### Point defects in crystals that contain titanium: density of states near the Fermi level and distance to the site's neighbours

For 10 point defects in crystals that contain titanium we computed the density of states near the Fermi level and distance to the site's neighbours with PBE in VASP 6.6.1, and the results are collected in the table.

```
crystal	crystal structure	defect	DOS within 0.4 eV of the Fermi level (states/eV per atom)	mean distance to neighbours (Å)
Ti6Al16Ir7	Fm-3m	Nb-doped, cell of 29 atoms	0.4	3.0731
Zr2TiPtSi4	Pm	12.5% Nb	0.5	3.0278
Ti2NiPtSi4	Pm	25% Bi	0.7	2.9431
TiAlGa	I-4m2	Sn-doped, cell of 24 atoms	0.5	2.8637
Ba2TiNbO6	P4/mmm	25% La	0.3	2.8395
Hf3Ti3O	Cm	16.7% Zr	0.9	2.2834
Zr2HfTiN4	R3m	12.5% Ta	0.4	2.2218
Ti2CN	R-3m	14.3% O	0.3	2.2120
Ti5CN4	I4/m	Sn-doped, cell of 30 atoms	0.4	2.1944
TiO	Pm-3m	N-doped, cell of 24 atoms	0.7	1.9945
```

Sorted from the largest distance to the site's neighbours to the smallest distance to the site's neighbours, the list starts with Nb-doped Ti6Al16Ir7 at 3.0731 Å and ends with N-doped TiO at 1.9945 Å. In this table the distance to the site's neighbours and the density of states near the Fermi level show no clear relation to each other. The 3 crystals that contain nitrogen have a mean distance to the site's neighbours of 2.2094 Å, the others one of 2.7179 Å.